Worked example with crystals of space group Cc and their density, formation energy and volume per atom

For this exercise we took 10 crystals of space group Cc and calculated their density, formation energy and volume per atom with PET-OMat-S, using UPET. The results are in the table. Note for beginners: the mean atomic mass was obtained from the chemical formula alone, not from the calculations.

| crystal | mean atomic mass (u) | density (g/cm³) | formation energy (eV/atom) | volume per atom (Å³) |
|---|---|---|---|---|
| AlGa2P3 | 43.2 | 3.435 | -0.4846 | 20.90 |
| AlGa2As3 | 65.2 | 4.564 | -0.3805 | 23.72 |
| AlGa2Sb3 | 88.6 | 4.890 | -0.1415 | 30.09 |
| In2Se3 | 93.3 | 4.958 | -0.5301 | 31.25 |
| In2SbAs | 106.6 | 5.353 | -0.1549 | 33.06 |
| HfSi2N4 | 41.5 | 6.356 | -1.1706 | 10.85 |
| Fe2NiC | 45.6 | 7.653 | 0.0627 | 9.89 |
| ZrHf3N2 | 109.1 | 11.568 | -1.3061 | 15.66 |
| RuWN2 | 78.2 | 12.248 | 0.0822 | 10.61 |
| WMoN2 | 77.0 | 12.499 | -0.3938 | 10.22 |

Of all the crystals, In2SbAs had the largest volume per atom (33.06 Å³), while Fe2NiC had the smallest (9.89 Å³). As a rule, a larger volume per atom went along with a lower density in this table. The rule was a tendency, and it had exceptions. The trend breaks for In2SbAs and AlGa2P3. Although the volume per atom of In2SbAs is larger (33.06 Å³, compared with 20.90 Å³ for AlGa2P3), the density of In2SbAs is higher (5.353 g/cm³, compared with 3.435 g/cm³). Density is the mean atomic mass divided by the volume per atom. For In2SbAs, the mean atomic mass was 106.6 u, and for AlGa2P3 it was 43.2 u. That was enough to make In2SbAs the denser of the two, even though its atoms took up more room. In2Se3 was also an exception: its volume per atom was larger than that of AlGa2As3 (31.25 Å³ against 23.72 Å³), yet its density was higher (4.958 g/cm³ against 4.564 g/cm³). In2Se3 turned out denser than AlGa2As3 even though its volume per atom was larger. This was because the mean atomic mass of In2Se3 was 93.3 u, compared with 65.2 u for AlGa2As3. Since density equals mean atomic mass over volume per atom, the higher mass outweighed the larger volume. The mean volume per atom was 11.84 Å³ for the 4 crystals that contain nitrogen and 24.82 Å³ for all the others.